# Table: band gaps, crystals of space group Ama2

Table of band gaps, calculated with PBE in CP2K 2026.2, covering 12 crystals of space group Ama2. Structures were relaxed beforehand with PBEsol. The column of mean atomic mass was worked out from the formulae, not calculated.

```
crystal   mean atomic mass (u)  band gap (eV)
Sn2PClO4                    46           2.59
Ga2SnO4                     46           2.99
Al2PbO4                     46           3.96
SiGe                        50           0.48
La2YNbO7                    52           2.96
Ga2PbO4                     59           3.46
In2PbO4                     72           2.39
TaNbC2                      74           0.00
Ni2CuSn                     75           0.00
Ta3CN2                      97           0.00
Cu2AuSn                    111           0.00
GaTlTeSe                   120           0.29
```

The band gap broadly runs against the mean atomic mass: a higher mean atomic mass usually comes with a smaller band gap. Ga2PbO4 goes against this: its mean atomic mass is higher than that of Sn2PClO4 (59 u against 46 u), yet its band gap of 3.46 eV is larger than the 2.59 eV of Sn2PClO4. GaTlTeSe and TaNbC2 also go against the trend. GaTlTeSe has the higher mean atomic mass (120 u against 74 u), yet its band gap is larger (0.29 eV against 0.00 eV). In the series Al2PbO4 3.96 eV, Ga2PbO4 3.46 eV, In2PbO4 2.39 eV, where a single element is exchanged down its group, each step reduces the band gap.

These calculations do not show whether all of these crystals can be made. Some exist only on paper.